**A comparison of formation energy and Debye temperature among crystals that contain sulfur**

The following table summarises calculated formation energy and Debye temperature for 18 crystals that contain sulfur, obtained with PET-OMat-S+D3(BJ) in UPET.

```
crystal,structure,formation energy (eV/atom),elastic Debye temperature (K)
Cd6TeSe2S3,P31m,-0.567,179
Cd4Te3S,Pmm2,-0.419,162
In2Cu2TeSeS2,P1,-0.375,225
Cd6TeS5,P31m,-0.618,194
CdS,zinc blende,-0.684,216
Cd4Te2SeS,Pmm2,-0.463,166
Sr4Se3S,Pm-3m,-2.157,281
FeSeS,P2/m,-0.557,566
Hg6TeS5,C2,-0.166,145
LiAgB2S4,I-4,-0.643,396
Zn2BeS3,R3m,-0.919,415
Cd4Te2SeS,Pm,-0.455,158
Au3SbS3,R3c,-0.183,166
Hg2SeS,Cc,-0.168,144
K2Na2H4Se3S,Cm,-0.694,182
LaScB2S6,R-3,-1.255,234
ZnHg2S3,I-4m2,-0.404,199
CdS,wurtzite,-0.685,209
```

In these crystals, a higher formation energy generally goes along with a lower Debye temperature. A counterexample is provided by In2Cu2TeSeS2, whose formation energy of -0.375 eV/atom is higher than the -0.567 eV/atom of Cd6TeSe2S3, while its Debye temperature of 225 K is higher than that of Cd6TeSe2S3, which is 179 K. Likewise, FeSeS does not follow the tendency when set beside K2Na2H4Se3S. Its formation energy of -0.557 eV/atom is higher than the -0.694 eV/atom of K2Na2H4Se3S, while its Debye temperature, at 566 K, is higher than the 182 K of K2Na2H4Se3S. Comparing Cd6TeSe2S3 with FeSeS is instructive here: their formation energy differs only slightly, -0.567 eV/atom against -0.557 eV/atom, while their Debye temperature is clearly different, 179 K against 566 K. These calculations do not settle whether every crystal listed can be made, and some of them have so far existed only on paper.